### Data brief: formation energy and elastic constant C33 of crystals of two elements

Each row is one of 20 crystals of two elements. The columns give formation energy and elastic constant C33. Every value was calculated with PBE, using GPAW.

```json
[
  {"crystal": "WP", "structure": "WC type", "formation energy (eV/atom)": -0.41, "C33 (GPa)": 513.66},
  {"crystal": "NiRu2", "structure": "CdI2 type", "formation energy (eV/atom)": 0.14, "C33 (GPa)": 492.08},
  {"crystal": "NbW2", "structure": "I4/mmm", "formation energy (eV/atom)": -0.07, "C33 (GPa)": 419.60},
  {"crystal": "AlCo", "structure": "CsCl type", "formation energy (eV/atom)": -0.59, "C33 (GPa)": 278.13},
  {"crystal": "HfBe5", "structure": "P6/mmm", "formation energy (eV/atom)": -0.23, "C33 (GPa)": 277.96},
  {"crystal": "VAl3", "structure": "I4/mmm", "formation energy (eV/atom)": -0.29, "C33 (GPa)": 260.39},
  {"crystal": "Ga2Co", "structure": "P4/mmm", "formation energy (eV/atom)": -0.22, "C33 (GPa)": 234.17},
  {"crystal": "CaC2", "structure": "I4/mmm", "formation energy (eV/atom)": -0.07, "C33 (GPa)": 227.42},
  {"crystal": "AlNi", "structure": "CsCl type", "formation energy (eV/atom)": -0.66, "C33 (GPa)": 203.03},
  {"crystal": "SrC2", "structure": "I4/mmm", "formation energy (eV/atom)": -0.06, "C33 (GPa)": 177.08},
  {"crystal": "Si3Ge", "structure": "R3m", "formation energy (eV/atom)": 0.02, "C33 (GPa)": 175.40},
  {"crystal": "SiGe", "structure": "R-3m", "formation energy (eV/atom)": 0.02, "C33 (GPa)": 162.92},
  {"crystal": "Al3Co", "structure": "P4/mmm", "formation energy (eV/atom)": -0.26, "C33 (GPa)": 150.69},
  {"crystal": "BeTe", "structure": "wurtzite", "formation energy (eV/atom)": -0.36, "C33 (GPa)": 132.52},
  {"crystal": "InP", "structure": "wurtzite", "formation energy (eV/atom)": -0.25, "C33 (GPa)": 121.77},
  {"crystal": "SrGe2", "structure": "I4/mmm", "formation energy (eV/atom)": -0.18, "C33 (GPa)": 121.41},
  {"crystal": "Ni2Ge3", "structure": "P-3m1", "formation energy (eV/atom)": -0.08, "C33 (GPa)": 105.65},
  {"crystal": "LiAl3", "structure": "I4/mmm", "formation energy (eV/atom)": -0.09, "C33 (GPa)": 101.30},
  {"crystal": "GeSn", "structure": "P3m1", "formation energy (eV/atom)": 0.08, "C33 (GPa)": 92.50},
  {"crystal": "Li5Bi", "structure": "R32", "formation energy (eV/atom)": -0.28, "C33 (GPa)": 44.03}
]
```

No clear trend links the formation energy to the elastic constant C33 here. At the top of the elastic constant C33 range is WP, with 513.66 GPa. At the bottom is Li5Bi, with 44.03 GPa.